## Calculated volume per atom and formation energy for crystals that contain germanium

This table holds volume per atom and formation energy of 8 crystals that contain germanium, each computed with PBE using Quantum ESPRESSO.

```
crystal      structure  volume per atom (Å³)  formation energy (eV/atom)
In4SiGe3O14       R-3m                 10.64                      -1.718
ZrHfTiGeO8        Pmmm                 11.60                      -2.828
W3SiGe5           Fmm2                 15.11                       0.022
Pd2Ge         P6_3/mmc                 15.33                      -0.393
CdRh2Ge2Pb          Cm                 18.71                      -0.134
Si3Ge4Sn         P-43m                 23.76                       0.067
Si2Ge3Pb          C222                 25.18                       0.175
SiGeSn2           Pmm2                 28.90                       0.119
```

The volume per atom spans 10.64 Å³ (In4SiGe3O14) to 28.90 Å³ (SiGeSn2). In most cases a higher formation energy comes with a larger volume per atom. In4SiGe3O14 and ZrHfTiGeO8 run against this: In4SiGe3O14 has the higher formation energy (-1.718 eV/atom against -2.828 eV/atom), yet its volume per atom is smaller, 10.64 Å³ against 11.60 Å³.